## Calculated maximum atomic spin moment and gap between filled and empty levels of point defects in crystals that contain chlorine

We calculated the maximum atomic spin moment and gap between filled and empty levels of 9 point defects in crystals that contain chlorine with HSE06@PBE. The runs were done in GPAW. The table shows the results. Before these calculations, the structures were relaxed with PBEsol.

```
crystal      crystal structure                        defect  max. spin moment of an atom (μB)  gap between filled and empty levels (eV)
LaB2ClO4                   P-1     N-doped, cell of 32 atoms                             0.285                                       2.4
Cs2HfCl6                 Fm-3m  Hf vacancy, cell of 35 atoms                             0.393                                       2.4
AlH6ClO4                  C2/c    Se-doped, cell of 48 atoms                             0.368                                       1.8
CaCl2                     Pnnm    Bi-doped, cell of 24 atoms                             0.324                                       1.7
Cs2YAgCl6                Fm-3m    Te-doped, cell of 30 atoms                             0.336                                       1.1
Cs2PdCl4                P4/mmm    In-doped, cell of 28 atoms                             0.221                                       1.0
NaCl                 rock salt  Cl vacancy, cell of 31 atoms                             0.014                                       0.8
CsRbLiInCl6              F-43m    Ge-doped, cell of 40 atoms                             0.200                                       0.8
BaCl2                     Pnma                      12.5% La                             0.236                                       0.6
```

The maximum atomic spin moment and the gap between filled and empty levels tend to rise together. A larger maximum atomic spin moment mostly goes with a larger gap between filled and empty levels. Compare Te-doped Cs2YAgCl6 and N-doped LaB2ClO4. Te-doped Cs2YAgCl6 has a larger maximum atomic spin moment, 0.336 μB against 0.285 μB. Yet its gap between filled and empty levels is smaller, 1.1 eV against 2.4 eV.